Density and volume per atom across crystals of four elements

What follows is a table of 15 crystals of four elements. The density and volume per atom in it were calculated at the rigid-ion Morse level with LAMMPS 22 Jul 2025. Unlike the other columns, the mean atomic mass is simply worked out from the formula.

| crystal | mean atomic mass (u) | density (g/cm³) | volume per atom (Å³) |
|---|---|---|---|
| Li8GeSnO8 (Amm2) | 20.83 | 3.385 | 10.2 |
| Mg2Sc3AlO8 (R-3m) | 24.18 | 3.518 | 11.4 |
| MgZnSi2O6 (C2/c) | 24.18 | 3.616 | 11.1 |
| ZrTiAl4O10 (Amm2) | 25.44 | 3.952 | 10.7 |
| Si6GeSnO16 (Fmmm) | 25.66 | 4.785 | 8.9 |
| Mg4ZrSnO8 (F-43m) | 31.08 | 4.323 | 11.9 |
| ZrTiZn2O6 (R3) | 36.58 | 5.515 | 11.0 |
| BaZrTi2O7 (Imma) | 39.66 | 5.213 | 12.6 |
| Ba2CaTi3O9 (P-3m1) | 40.16 | 5.393 | 12.4 |
| SrCaZr2O6 (I-42m) | 40.61 | 4.924 | 13.7 |
| Ba3Zr2TiO9 (P4/mmm) | 52.42 | 6.144 | 14.2 |
| BaSr3Sn4O12 (Pmm2) | 53.35 | 6.515 | 13.6 |
| BaSr2Sn3O9 (P4/mmm) | 54.18 | 6.588 | 13.7 |
| Ba2ZrSnO6 (I4/m) | 58.06 | 6.697 | 14.4 |
| Ba3ZrSn2O9 (P-3m1) | 58.98 | 6.859 | 14.3 |

The largest volume per atom in the table belongs to Ba2ZrSnO6 (14.4 Å³). The smallest belongs to Si6GeSnO16 (8.9 Å³). On the whole, mean atomic mass and volume per atom rise together here. Where the mean atomic mass is higher, the volume per atom is usually larger as well.

For Si6GeSnO16 and Mg2Sc3AlO8, the mean atomic mass is 25.66 u and 24.18 u, and the volume per atom is 8.9 Å³ and 11.4 Å³. Here the crystal with the higher mean atomic mass has the smaller volume per atom, against the tendency. The mean volume per atom is 13.6 Å³ for the 7 crystals that contain barium and 11.1 Å³ for all the others.